For 7 crystals with the wurtzite structure, the elastic constant C11 and lattice parameter a were calculated with PBE+D3 in SIESTA. The values are collected in the following table.

| crystal | C11 (GPa) | a (Å) |
|---|---|---|
| CdTe | 51.9 | 4.620 |
| CdSe | 67.3 | 4.337 |
| CdS | 80.8 | 4.159 |
| InN | 183.1 | 3.589 |
| ZnO | 193.7 | 3.283 |
| GaN | 333.5 | 3.212 |
| AlN | 370.8 | 3.119 |

The elastic constant C11 ranges from 51.9 GPa for CdTe to 370.8 GPa for AlN. Without exception, the order of the crystals by lattice parameter a is opposite to their order by elastic constant C11.